**Change in volume per atom and distance to the site's neighbours of point defects in crystals that contain sulfur from calculation**

The following table gives the change in volume per atom and distance to the site's neighbours for 7 point defects in crystals that contain sulfur. These values come from r2SCAN+D3(BJ) calculations carried out in the unnamed code.

| crystal | crystal structure | defect | change in volume (%) | mean distance to neighbours (Å) |
|---|---|---|---|---|
| Bi2Te2S | R-3m | Sb-doped, cell of 35 atoms | −1.2 | 2.979 |
| Sb2AsS2 | C2/m | Sn-doped, cell of 30 atoms | 1.2 | 2.782 |
| HfS2 | CdI2 type | 12.5% Ge | −2.7 | 2.758 |
| Sb2S3 | Pnma | Se-doped, cell of 40 atoms | 0.6 | 2.738 |
| MoS2 | P6_3/mmc | K-doped, cell of 24 atoms | 5.3 | 2.736 |
| TiMoSe2S2 | P3m1 | Br-doped, cell of 24 atoms | 1.5 | 2.636 |
| WS2 | P6_3/mmc | Lu-doped, cell of 24 atoms | 3.3 | 2.533 |

Where the change in volume per atom is larger, the distance to the site's neighbours is usually smaller. Sb-doped Bi2Te2S departs from this trend. Its change in volume per atom is larger than that of HfS2 with 12.5% Ge (−1.2 % against −2.7 %), yet its distance to the site's neighbours is larger (2.979 Å against 2.758 Å). The largest change in volume per atom in the set belongs to K-doped MoS2, at 5.3 %, while HfS2 with 12.5% Ge has the smallest change in volume per atom, at −2.7 %.